Crystals that contain niobium: formation energy and maximum zone-centre phonon frequency without LO shift

Below are 12 crystals that contain niobium, each with its formation energy and maximum zone-centre phonon frequency without LO shift as calculated with MACE-MPA-0 in MACE.

| crystal | structure | formation energy (eV/atom) | max. phonon at Γ, no LO shift (cm⁻¹) |
|---|---|---|---|
| Hf3Nb2Se10 | I4/mmm | -0.74 | 168.86 |
| NbAlMo2 | Heusler | -0.04 | 245.93 |
| Ta3NbSe10 | P4mm | -0.27 | 277.21 |
| Nb5Co11 | P4mm | -0.06 | 292.95 |
| HfTiNb2Si8 | Imm2 | -0.50 | 412.46 |
| TaNbS5 | Imma | -0.61 | 414.16 |
| KNbSO2 | P4mm | -2.04 | 474.31 |
| Nb5CN4 | P-6m2 | -0.88 | 548.41 |
| Hf3NbO8 | Pm-3m | -3.36 | 663.55 |
| NbIr2RuO8 | Cmm2 | -1.41 | 687.71 |
| LuNbO4 | P2_1 | -3.24 | 733.18 |
| YNbO4 | P2/c | -3.27 | 756.25 |

- The maximum zone-centre phonon frequency without LO shift ranges from 168.86 cm⁻¹ for Hf3Nb2Se10 up to 756.25 cm⁻¹ for YNbO4.
- Crystals with a higher maximum zone-centre phonon frequency without LO shift mostly have a lower formation energy.
- Nb5Co11 and Hf3Nb2Se10 go against this. Nb5Co11 has the higher maximum zone-centre phonon frequency without LO shift, 292.95 cm⁻¹ to 168.86 cm⁻¹, while its formation energy of -0.06 eV/atom is higher than the -0.74 eV/atom of Hf3Nb2Se10.
- The 5 crystals that contain oxygen have a mean maximum zone-centre phonon frequency without LO shift of 663.00 cm⁻¹. The others average 337.14 cm⁻¹.